# Calculated distance to the site's neighbours and change in volume per atom of point defects in crystals that contain tantalum

For 16 point defects in crystals that contain tantalum we calculated the distance to the site's neighbours and change in volume per atom with MACE-MPA-0+D3(BJ), using MACE 0.3.16. The results are collected in the table below.

| crystal | crystal structure | defect | mean distance to neighbours (Å) | change in volume (%) |
|---|---|---|---|---|
| TaNbV2O10 | Pm | 5% N | 1.604 | 0.612 |
| TaNbN2 | Cm | Hf-doped, cell of 32 atoms | 2.220 | 0.639 |
| Ta2O5 | C2/c | 5% N | 1.906 | 0.965 |
| ScTaSi2O8 | I-4m2 | Sb-doped, cell of 36 atoms | 1.866 | 3.950 |
| LaYTa2O8 | P2 | Cl-doped, cell of 24 atoms | 2.367 | 3.291 |
| TaAs2 | C2/m | 25% Nb | 2.833 | -0.269 |
| YTaO4 | P2/c | Mo-doped, cell of 24 atoms | 2.022 | 0.111 |
| Ta3NbO10 | Cm | F-doped, cell of 28 atoms | 2.197 | 0.745 |
| Ta3S5 | P1 | Nb-doped, cell of 32 atoms | 2.460 | 0.392 |
| LiTaO3 | R3c | Ni-doped, cell of 40 atoms | 1.876 | -1.974 |
| Ta2VO6 | P4_2/mnm | Bi-doped, cell of 36 atoms | 2.295 | 3.599 |
| TaNbO5 | Pmn2_1 | N-doped, cell of 28 atoms | 2.031 | 0.256 |
| TaCuS3 | Pnma | Nb-doped, cell of 40 atoms | 2.561 | -0.139 |
| TaBO4 | I4_1/amd | Cd-doped, cell of 36 atoms | 2.154 | 4.984 |
| TaAs | I4_1md | P-doped, cell of 36 atoms | 2.538 | -0.617 |
| TaAlO4 | I4_1md | Sn-doped, cell of 36 atoms | 2.062 | 2.528 |

The data show no consistent trend linking the distance to the site's neighbours to the change in volume per atom. Values of the change in volume per atom range from -1.974 % for Ni-doped LiTaO3 to 4.984 % for Cd-doped TaBO4. Separating the table into the 11 crystals that contain oxygen and the others gives mean changes in volume per atom of 1.733 % and 0.001 % respectively.